# Density and elastic constant C11 of crystals that contain antimony

Using MACE with MACE-MPA-0, we computed the density and elastic constant C11 of 17 crystals that contain antimony, and the table reports the results.

\begin{tabular}{lrr}
\hline
crystal & density (g/cm³) & C11 (GPa) \\
\hline
MnCo2Sb (Heusler) & 9.09 & 197.06 \\
NiSb (NiAs type) & 8.44 & 185.60 \\
InAuSb2 (P-4m2) & 7.00 & 64.17 \\
BaSrBiSb5 (P4/mmm) & 6.96 & 54.93 \\
Ba2LaSbO6 (R-3) & 6.31 & 178.34 \\
In5Au2Sb7 (R3m) & 6.31 & 68.90 \\
SrLi3AuSb2 (R3m) & 5.81 & 84.15 \\
GaIn3Sb4 (P-43m) & 5.43 & 57.87 \\
GaSb (zinc blende) & 5.33 & 69.12 \\
Ga2SbAs (P-4m2) & 5.22 & 92.54 \\
Ga2In2Sb3P (R3m) & 5.17 & 80.26 \\
Al2Ga2InSb5 (R3m) & 4.91 & 84.01 \\
Na3LiNb2Sb2O12 (R3) & 4.87 & 242.70 \\
Al8Bi3Sb3P2 (P3m1) & 4.61 & 79.76 \\
GaSbAsP (R3m) & 4.39 & 68.85 \\
Al7Sb3P4 (R3m) & 3.33 & 119.00 \\
Al5SbP4 (I-4) & 2.85 & 134.39 \\
\hline
\end{tabular}

The data give no clear sign that the density depends on the elastic constant C11. Of all entries, MnCo2Sb shows the highest density and Al5SbP4 the lowest, at 9.09 g/cm³ and 2.85 g/cm³ respectively. The 4 crystals that contain aluminium have a mean density of 3.93 g/cm³, the others one of 6.18 g/cm³.